### Computed values for crystals that contain scandium: minimum optical phonon frequency, maximum zone-centre phonon frequency without LO shift and mean nearest-neighbour distance

Each row of the table is one of 16 crystals that contain scandium. The minimum optical phonon frequency, maximum zone-centre phonon frequency without LO shift and mean nearest-neighbour distance are given for each. The calculations used MACE-MPA-0 and were run in MACE 0.3.16.

```
crystal     structure  min. optical phonon at Γ (cm⁻¹)  max. phonon at Γ, no LO shift (cm⁻¹)  mean nearest-neighbour distance (Å)
ScB3O6             C2                              131                               1412.57                                 1.45
YSc2Ga2N5        R-3m                               71                                587.17                                 2.22
ScNbGa2Sb2       Amm2                               74                                205.44                                 2.81
ScSbO4           Cmmm                              127                                714.15                                 2.02
Sc2CuAgO4       P-6m2                               37                                698.83                                 2.02
Sc3AlIn2N6       C2/m                             -193                                557.83                                 2.19
ScHf2TaO8         I-4                               64                                788.31                                 2.01
Sc2TaNbO8          C2                              111                                784.88                                 1.95
LuSc2AlO6          R3                              156                                641.22                                 2.01
Sc3Al2BN6        C2/m                             -643                               1298.72                                 1.84
RbScCuN2        P-4m2                               56                                474.17                                 2.30
Sc2SnPbO6      Pmn2_1                               64                                606.32                                 2.14
MgSc2C2         P-6m2                              -40                                564.81                                 2.18
ScBN2             R3m                              152                                911.19                                 1.70
YScBN3           Imm2                             -694                                692.01                                 1.93
ScIn6BN8        P-42m                               86                                696.08                                 1.99
```

Now compare mean nearest-neighbour distance and maximum zone-centre phonon frequency without LO shift. Crystals with a larger mean nearest-neighbour distance mostly have a lower maximum zone-centre phonon frequency without LO shift. This is a tendency, not a strict rule. Not every pair follows the trend. For ScHf2TaO8 the mean nearest-neighbour distance is 2.01 Å and the maximum zone-centre phonon frequency without LO shift is 788.31 cm⁻¹. For YScBN3 they are 1.93 Å and 692.01 cm⁻¹. So ScHf2TaO8 has the larger mean nearest-neighbour distance, but its maximum zone-centre phonon frequency without LO shift is higher. For ScNbGa2Sb2 the mean nearest-neighbour distance is 2.81 Å. No crystal in the table goes above that. For ScB3O6 it is 1.45 Å, and none goes below. A word on signs. The table lists imaginary phonon frequencies as negative values. Any such value tells us that this form of the structure is not stable. Keep in mind that not every crystal here has been made. Some exist only on paper, and the calculations cannot tell which.